**Calculated change in volume per atom and distance to the site's neighbours of point defects in crystals that contain selenium**

The values in the table were not taken from experiment but calculated with rVV10 in the unnamed code: they gave the change in volume per atom and distance to the site's neighbours of 13 point defects in crystals that contain selenium.

| crystal | crystal structure | defect | change in volume (%) | mean distance to neighbours (Å) |
|---|---|---|---|---|
| SnSb4Se7 | P-3m1 | Br-doped, cell of 48 atoms | 1.2 | 3.1668 |
| SnPbTeSe | R3m | Sb-doped, cell of 28 atoms | -0.8 | 3.0931 |
| Sb2Te2Se | R-3m | As-doped, cell of 65 atoms | -0.4 | 2.9989 |
| GeSb2Te3Se | R3m | Cl-doped, −1.5% biaxial strain in the (0001) plane, cell of 28 atoms | 1.0 | 2.9665 |
| ZrTiSe4 | P2/m | Sb-doped, cell of 24 atoms | 0.3 | 2.8792 |
| GeSb2Te2Se2 | R3m | 12.5% As | -0.8 | 2.8228 |
| MoSe2 | P6_3/mmc | 5.56% Ca | 1.7 | 2.7730 |
| InSe | R3m | 25% Pd | -7.1 | 2.7464 |
| VSe2 | CdI2 type | Br-doped, cell of 27 atoms | 0.2 | 2.7017 |
| TaSe2 | R3m | As-doped, cell of 24 atoms | -0.4 | 2.6094 |
| GaSe | P-6m2 | Au-doped, cell of 32 atoms | -0.2 | 2.5497 |
| WSe2 | P6_3/mmc | 25% Rh | 0.3 | 2.5224 |
| NbSe2 | P6_3/mmc | S-doped, cell of 24 atoms | -0.7 | 2.4807 |

Knowing the distance to the site's neighbours of a crystal in this set did not tell us much about its change in volume per atom. Of all entries, MoSe2 with 5.56% Ca had the largest change in volume per atom (1.7 %) and InSe with 25% Pd the smallest change in volume per atom (-7.1 %). A useful comparison was that of MoSe2 with 5.56% Ca with InSe with 25% Pd. Their distances to the site's neighbours of 2.7730 Å and 2.7464 Å were almost equal, while their changes in volume per atom of 1.7 % and -7.1 % were not.